Here we collect the density, maximum zone-centre phonon frequency without LO shift, volume per atom and band gap of 18 crystals that contain magnesium. The values come from calculations with PBEsol+D3(BJ), run in SIESTA 5.4.2.

```
crystal	structure	density (g/cm³)	max. phonon at Γ, no LO shift (cm⁻¹)	volume per atom (Å³)	band gap (eV)
MgSe	zinc blende	3.31	288	25.909	2.767
KMgSb	P4/nmm	3.48	287	29.435	1.377
KMgP	P4/nmm	2.25	363	23.268	2.048
MgHgTe2	I-42d	6.01	282	33.149	1.019
MgHg3Se2S2	R3m	6.78	330	25.973	0.000
MgI2	R-3m	4.85	287	31.762	3.005
Mg4CdSe3S2	I-4m2	3.41	381	24.890	2.157
Mg5ZnTe6	P-31m	5.31	315	24.828	0.000
Mg2TeS	P6_3mc	3.20	396	27.026	1.583
Mg2Si	antifluorite	2.05	304	20.692	0.184
Mg4CdTeS4	R3m	3.16	392	24.454	0.740
Ca2MgO3	P-3m1	3.54	576	11.916	3.925
Mg2SeS	R-3m	3.60	364	18.422	2.001
Ba2MgO3	P-3m1	5.85	490	16.421	1.951
MgZnSe2	P6_3mc	4.27	347	24.077	1.833
MgHgS2	I-42d	5.11	384	23.498	1.480
Mg3ZnO4	Cmmm	4.51	570	9.314	3.480
KMgAs	P4/nmm	3.07	317	24.948	1.500
```

Crystals with a larger volume per atom mostly have a lower maximum zone-centre phonon frequency without LO shift. An exception is Mg2TeS. Its volume per atom of 27.026 Å³ is larger than the 20.692 Å³ of Mg2Si. Its maximum zone-centre phonon frequency without LO shift of 396 cm⁻¹ is higher than the 304 cm⁻¹ of Mg2Si. In the series KMgP 363 cm⁻¹, KMgAs 317 cm⁻¹, KMgSb 287 cm⁻¹, one element moves down its group. The maximum zone-centre phonon frequency without LO shift decreases with each step.